### Results for crystals of space group P3m1: lattice parameter a and formation energy

The following table holds results for 14 crystals of space group P3m1, namely their lattice parameter a and formation energy. These were computed with rev-vdW-DF2 in VASP 6.6.1. No calculation is involved in the mean atomic mass, which is obtained from the formula.

| crystal | mean atomic mass (u) | a (Å) | formation energy (eV/atom) |
|---|---|---|---|
| Ta4WN4Cl4 | 85.0 | 3.12 | -0.5294 |
| Si3GePb2C4 | 61.9 | 3.20 | 0.3259 |
| Zr2Si3Sn2C3 | 54.0 | 3.20 | 0.2629 |
| WGeSeS3 | 71.9 | 3.38 | -0.3941 |
| Ta3WTe6Se2 | 137.5 | 3.57 | -0.3531 |
| Ge2SnPb2C | 115.1 | 3.64 | 0.7188 |
| SnPbSeC | 104.2 | 3.70 | 0.5282 |
| Hf2TiTe2Se4 | 108.4 | 3.73 | -1.0767 |
| TiSn2Se5S | 79.1 | 3.73 | -0.6186 |
| Zr3Se5S | 77.8 | 3.75 | -1.4242 |
| HfSn3Se5S3 | 85.5 | 3.77 | -0.6696 |
| NbGe2AsTe5 | 105.7 | 4.00 | -0.0765 |
| MgTiGe2Te5 | 95.0 | 4.07 | -0.3671 |
| Ga2GeSb2Te7 | 112.4 | 4.19 | -0.1290 |

There is no clear connection here between the formation energy and the lattice parameter a.